Crystals that contain indium and their band gaps

Calculations with GPAW 26.7.0 at the LDA level have now been completed for 18 crystals that contain indium, and the table gives their band gaps. Before these calculations, all structures were relaxed with PBEsol. Unlike the other columns, the mean atomic mass comes from the formula and not from the calculations. Band gaps calculated with LDA are usually smaller than measured ones.

| crystal | mean atomic mass (u) | band gap (eV) |
|---|---|---|
| InAu9Sn2 (P-6m2) | 177.08 | 0.0 |
| GaIn3Bi3As (Pmm2) | 139.51 | 0.0 |
| AlGa2In3P6 (C222) | 58.06 | 1.1 |
| ScInCdO4 (R3m) | 48.03 | 1.2 |
| InAs (zinc blende) | 94.87 | 0.0 |
| InAlSb2 (Pmc2_1) | 96.33 | 0.4 |
| YAl2InO6 (P-3m1) | 35.37 | 2.6 |
| Al3InO6 (R3) | 29.18 | 3.6 |
| Mn2AlInCd2Cu2 (P4mm) | 75.45 | 0.0 |
| YScInN3 (Imm2) | 48.45 | 1.1 |
| LuSc2InN4 (P2/m) | 54.47 | 0.6 |
| AlInAs2 (P-4m2) | 72.91 | 0.5 |
| AlGa2In3Sb6 (C222) | 103.45 | 0.0 |
| ScAl2InO6 (Imm2) | 30.97 | 2.4 |
| Ga2In4Sb3P3 (P3m1) | 88.08 | 0.0 |
| NaIn3Ag2S6 (C2/m) | 64.63 | 0.2 |
| YIn5N6 (P2/m) | 62.25 | 0.0 |
| LiInSe2 (I-42d) | 69.93 | 1.5 |

As a rule, a higher mean atomic mass goes along with a smaller band gap in this table. For InAlSb2 and YIn5N6, things go the other way: InAlSb2 leads in mean atomic mass with 96.33 u against 62.25 u, but its band gap is larger, at 0.4 eV compared with 0.0 eV. LiInSe2 and LuSc2InN4 also go against the tendency. Although the mean atomic mass of LiInSe2 is higher (69.93 u against 54.47 u), its band gap of 1.5 eV is larger than the 0.6 eV found for LuSc2InN4. On average, the band gap comes to 2.5 eV for the 4 crystals that contain oxygen, against 0.4 eV for the rest.